## Calculated densities of states near the Fermi level for crystals that contain tungsten

This table holds calculated values of densities of states near the Fermi level for 11 crystals that contain tungsten. The calculations used PBEsol and were run in CP2K. The crystal structures had been relaxed with LDA before these calculations. No calculation was needed for the mean atomic mass, which follows from the formula.

\begin{tabular}{lrrr}
\hline
crystal & structure & mean atomic mass (u) & DOS within 0.2 eV of the Fermi level (states/eV per atom) \\
\hline
Nb2W3C2N3 & Pm & 80.34 & 0.2 \\
TaCuWMo3 & R3m & 119.36 & 0.7 \\
WMo2 & Cmmm & 125.25 & 0.5 \\
VWO5 & I4mm & 44.97 & 0.3 \\
NbW2CN2 & P-6m2 & 83.44 & 0.3 \\
TaCo3CuW & R3m & 100.86 & 1.3 \\
TiWCN & P3m1 & 64.43 & 0.5 \\
TaNi3CuW & R3m & 100.74 & 1.2 \\
CsKWF6 & F-43m & 52.20 & 1.6 \\
TaCuIr3W & R3m & 167.50 & 0.8 \\
TaCuRh3W & R3m & 122.84 & 1.0 \\
\hline
\end{tabular}

Sorting the crystals by mean atomic mass gives no recognizable pattern in the density of states near the Fermi level. Among the 3 crystals that contain carbon, the density of states near the Fermi level averages 0.3 states/eV per atom. Outside this group the average is 0.9 states/eV per atom. The density of states near the Fermi level is highest for CsKWF6 at 1.6 states/eV per atom and lowest for Nb2W3C2N3 at 0.2 states/eV per atom.